## Mean nearest-neighbour distance and Fermi velocity of crystals with the rock-salt structure

For 11 crystals with the rock-salt structure, the table gives the mean nearest-neighbour distance and Fermi velocity as calculated with PBE in GPAW. Mean atomic mass is fixed by the formula and is not a result of the calculations.

| crystal | mean nearest-neighbour distance (Å) | mean Fermi velocity (×10⁵ m/s) | mean atomic mass (u) |
|---|---|---|---|
| CeS | 2.846 | 1.26 | 86.1 |
| HgO | 2.464 | 3.12 | 108.3 |
| ZrSi | 2.698 | 4.40 | 59.7 |
| WP | 2.483 | 5.46 | 107.4 |
| PdO | 2.272 | 6.29 | 61.2 |
| TiN | 2.126 | 7.02 | 30.9 |
| ScS | 2.606 | 7.16 | 38.5 |
| TlSe | 3.031 | 7.48 | 141.7 |
| BiS | 2.973 | 8.12 | 120.5 |
| LuS | 2.694 | 9.09 | 103.5 |
| CdSb | 3.005 | 10.24 | 117.1 |

TlSe has the largest mean nearest-neighbour distance in the table, 3.031 Å, and TiN the smallest mean nearest-neighbour distance, 2.126 Å. Mean nearest-neighbour distance and mean atomic mass mostly rise together: a larger mean nearest-neighbour distance usually means a higher mean atomic mass. ZrSi and HgO are an exception. With 2.698 Å against 2.464 Å, ZrSi has the larger mean nearest-neighbour distance, yet its mean atomic mass of 59.7 u is lower than the 108.3 u of HgO.